**Calculated ionisation energy, electron affinity and minimum direct gap of films with (11-20) faces**

To get a feel for how such data can be read, we start from a table of 8 films with (11-20) faces. Their ionisation energy, electron affinity and minimum direct gap were calculated with LDA in SIESTA. The geometry of each crystal was taken from a previous relaxation, which used PBEsol as its method.

| crystal | crystal structure | film | ionisation energy (eV) | electron affinity (eV) | minimum direct gap (eV) |
|---|---|---|---|---|---|
| Ge(11-20) | P6_3/mmc | 6.0 Å, H-capped | 5.0 | 3.027 | 2.3 |
| Al3In2SbAs4(11-20) | R3m | 4.2 Å | 5.5 | 3.764 | 1.8 |
| GaAlP2(11-20) | P3m1 | 7.7 Å | 5.7 | 4.004 | 1.8 |
| GaBP2(11-20) | P3m1 | 7.0 Å | 5.3 | 4.395 | 1.1 |
| In2AsP(11-20) | R3m | 6.3 Å | 5.2 | 4.695 | 0.8 |
| B2SbAs(11-20) | R3m | 8.9 Å | 5.1 | 4.798 | 0.6 |
| InGaZnO4(11-20) | R3m | 8.3 Å | 6.4 | 4.912 | 1.6 |
| Ga2AsP(11-20) | R3m | 5.9 Å | 5.3 | 5.049 | 0.5 |

Reading down the column, we find that the electron affinity is largest for Ga2AsP(11-20), at 5.049 eV, and smallest for Ge(11-20), at 3.027 eV. There is a clear inverse trend between the minimum direct gap and the electron affinity. On the whole, the crystals with a larger minimum direct gap show a smaller electron affinity. An exception can be found in InGaZnO4(11-20) and In2AsP(11-20). With 1.6 eV, InGaZnO4(11-20) has a larger minimum direct gap than In2AsP(11-20) with 0.8 eV, yet its electron affinity (4.912 eV) is larger than the electron affinity of In2AsP(11-20) (4.695 eV).